**Crystals of four elements: elastic constant C11, shear modulus, elastic constant C12 and mean nearest-neighbour distance**

The elastic constant C11, shear modulus, elastic constant C12 and mean nearest-neighbour distance given here for 11 crystals of four elements were obtained by calculation, using PET-MAD-S 1.6 as implemented in UPET.

```
crystal     structure  C11 (GPa)  shear modulus (GPa)  C12 (GPa)  mean nearest-neighbour distance (Å)
AlGaHgSe4         I-4       54.6                 21.2         23                                 2.45
KPb2PCl2        P-6m2       46.3                 14.1         26                                 3.01
AlB2AsP2         P3m1      221.2                 87.1         39                                 2.04
In2AuSn2Sb        R3m       64.6                 13.9         39                                 2.91
Cu2HgSiTe4        I-4       70.5                 21.0         44                                 2.60
Ga3AsPN          P3m1      154.7                 48.9         63                                 2.17
NbWSi2Ge2        P4mm      297.2                147.2         92                                 2.66
NaLiNb2O4       P-3m1      341.6                 94.0         96                                 2.16
V3W2MoSi3        I4mm      328.0                100.1        117                                 2.61
HfTiCN           P3m1      465.7                140.7        131                                 2.20
HfW2MoN4         P3m1      483.3                184.9        197                                 2.19
```

Crystals with a higher elastic constant C11 mostly have a higher elastic constant C12 as well, though not in every case. Not every pair follows the trend. AlB2AsP2, whose elastic constant C11 is higher than that of Cu2HgSiTe4 (221.2 GPa versus 70.5 GPa), has an elastic constant C12 of 39 GPa, which is lower than the 44 GPa found for Cu2HgSiTe4.

Whether each of these crystals can be made is not something these calculations can show. Some exist only on paper.